The table below covers 20 crystals that contain scandium and gives the volume per atom, density and minimum direct gap of each. r2SCAN calculations in VASP 6.6.1 supply every value.

<table>
<tr><th>crystal</th><th>volume per atom (Å³)</th><th>density (g/cm³)</th><th>minimum direct gap (eV)</th></tr>
<tr><td>YScTa2O8 (P2)</td><td>12.24</td><td>7.054</td><td>4.705</td></tr>
<tr><td>ScTi2AuO6 (I-42m)</td><td>10.92</td><td>6.595</td><td>1.380</td></tr>
<tr><td>SrSc2HfO6 (R32)</td><td>12.69</td><td>5.917</td><td>3.485</td></tr>
<tr><td>La2ScAl3O9 (Cmmm)</td><td>10.37</td><td>5.848</td><td>2.877</td></tr>
<tr><td>LuSc2AlO6 (R3)</td><td>11.18</td><td>5.760</td><td>5.096</td></tr>
<tr><td>LaScAl2O6 (I-42m)</td><td>10.17</td><td>5.449</td><td>3.470</td></tr>
<tr><td>Y2ScInO6 (R3)</td><td>13.28</td><td>5.420</td><td>4.628</td></tr>
<tr><td>ScSbO4 (Cmmm)</td><td>11.91</td><td>5.362</td><td>2.253</td></tr>
<tr><td>ScGaO3 (Pnma)</td><td>10.08</td><td>5.358</td><td>5.105</td></tr>
<tr><td>YSc3In4N8 (P3m1)</td><td>15.41</td><td>5.355</td><td>1.326</td></tr>
<tr><td>ScInO3 (P6_3/mmc)</td><td>13.01</td><td>5.305</td><td>2.885</td></tr>
<tr><td>NaLaScNbO6 (C2/m)</td><td>12.77</td><td>5.146</td><td>3.602</td></tr>
<tr><td>YSc2InO6 (R3)</td><td>12.65</td><td>5.116</td><td>4.311</td></tr>
<tr><td>Y2Sc5N7 (R-3m)</td><td>12.36</td><td>4.803</td><td>1.149</td></tr>
<tr><td>YScO3 (P2_1/m)</td><td>12.87</td><td>4.692</td><td>4.878</td></tr>
<tr><td>ScAlO3 (Imma)</td><td>9.49</td><td>4.197</td><td>3.999</td></tr>
<tr><td>NaScF4 (P-6)</td><td>10.51</td><td>3.789</td><td>6.682</td></tr>
<tr><td>ScB3N4 (Cm)</td><td>8.60</td><td>3.219</td><td>1.248</td></tr>
<tr><td>ScBr3 (ReO3 type)</td><td>36.82</td><td>3.210</td><td>2.884</td></tr>
<tr><td>MgSc2S4 (spinel)</td><td>21.66</td><td>2.656</td><td>1.996</td></tr>
</table>

We see no clear link between the density and the minimum direct gap across this table. The 3 crystals that contain nitrogen have a mean minimum direct gap of 1.241 eV. The others average 3.779 eV. The minimum direct gap ranges from 1.149 eV for Y2Sc5N7 to 6.682 eV for NaScF4. ScGaO3 and ScInO3 match closely in density (5.358 g/cm³ against 5.305 g/cm³) and still differ clearly in minimum direct gap (5.105 eV against 2.885 eV).